# Point defects in crystals that contain carbon, computed density of states near the Fermi level and substitution energy

Calculations with PBEsol in VASP were carried out for 8 point defects in crystals that contain carbon. The table gives the resulting density of states near the Fermi level and substitution energy.

```
crystal     crystal structure                                                                defect  DOS within 0.4 eV of the Fermi level (states/eV per atom)  substitution energy (eV)
Si3GeC                     Cm                                             O-doped, cell of 30 atoms                                                       0.08                     −2.99
SiGe2C                   P3m1                                             P-doped, cell of 36 atoms                                                       0.20                      0.15
HfNb2CN2                P-3m1                                            Na-doped, cell of 24 atoms                                                       0.28                      1.83
Hf4CN3                  Pm-3m                                            Ti-doped, cell of 32 atoms                                                       0.29                      0.38
TiMoC2                   R-3m                                            Pb-doped, cell of 28 atoms                                                       0.33                      7.07
Ti4NbAl2C3                R3m                                             S-doped, cell of 40 atoms                                                       0.39                      0.81
Nb2C                CdI2 type     P-doped, −1% biaxial strain in the (0001) plane, cell of 27 atoms                                                       0.48                      1.40
Ti2SnC               P6_3/mmc  Ge-doped, +1.6% biaxial strain in the (0001) plane, cell of 32 atoms                                                       0.49                     −0.07
```

No clear relation between the substitution energy and the density of states near the Fermi level is apparent in this table. The mean substitution energy is 2.60 eV among the 3 crystals that contain titanium and 0.15 eV among those that do not. The substitution energy ranges from −2.99 eV for O-doped Si3GeC to 7.07 eV for Pb-doped TiMoC2.